### Computed melting point, entropy at 298 K and minimum direct gap across crystals with the rock-salt structure

Calculations with PBEsol in VASP give the melting point, entropy at 298 K and minimum direct gap shown here. The set holds 7 crystals with the rock-salt structure. Melting was simulated with a machine-learned potential, and the result corrected to PBEsol.

```
crystal  melting point (K)  entropy at 298 K (J/(K·mol of atoms))  minimum direct gap (eV)
PbSe               1273.77                                     50                     0.17
PbTe               1150.66                                     55                     0.65
BaTe               1965.19                                     50                     1.79
BaSe               2073.15                                     46                     2.00
SrTe               2146.89                                     46                     2.31
SrSe               2337.01                                     41                     2.62
CaS                2483.58                                     28                     3.00
```

There is a tendency here. Crystals with a larger minimum direct gap mostly show a higher melting point too. Not every crystal fits. PbTe has a larger minimum direct gap than PbSe (0.65 eV against 0.17 eV), but a lower melting point (1150.66 K against 1273.77 K). At the top of the range is CaS, with the largest minimum direct gap: 3.00 eV. At the bottom is PbSe, with 0.17 eV.